The table lists substitution energy, change in volume per atom and distance to the site's neighbours for 9 point defects in crystals that contain fluorine, calculated with SevenNet-l3i5 in SevenNet 0.13.0.

| crystal | crystal structure | defect | substitution energy (eV) | change in volume (%) | mean distance to neighbours (Å) |
|---|---|---|---|---|---|
| CaF2 | fluorite | S-doped, cell of 48 atoms | 6.368 | 3.27 | 2.62 |
| AlF3 | Cmcm | Sn-doped, cell of 24 atoms | 5.999 | 6.42 | 2.13 |
| Cs2RbF3 | Fmmm | Se-doped, −1.2% biaxial strain in the (110) plane, cell of 30 atoms | 4.777 | 2.50 | 3.28 |
| AlTlF4 | I4/mcm | Si-doped, cell of 24 atoms | 2.879 | 2.95 | 1.72 |
| CaSnF6 | R-3 | In-doped, cell of 32 atoms | 2.393 | 2.44 | 2.11 |
| Sr2Ti2Sb2OF2 | I4/mmm | Sn-doped, cell of 36 atoms | 0.802 | 0.11 | 2.92 |
| KLaF4 | Pmn2_1 | Na-doped, cell of 24 atoms | 0.253 | −2.62 | 2.41 |
| RbF | rock salt | K-doped, cell of 32 atoms | −0.089 | −1.02 | 2.79 |
| LiPtF6 | R-3 | Ge-doped, cell of 32 atoms | −4.755 | −1.74 | 1.83 |

The largest change in volume per atom in the table belongs to Sn-doped AlF3 (6.42 %), the smallest change in volume per atom to Na-doped KLaF4 (−2.62 %). Where the change in volume per atom is larger, the substitution energy is mostly higher as well. An exception is Sn-doped AlF3: its change in volume per atom is larger than that of S-doped CaF2 (6.42 % against 3.27 %), but its substitution energy is lower (5.999 eV against 6.368 eV).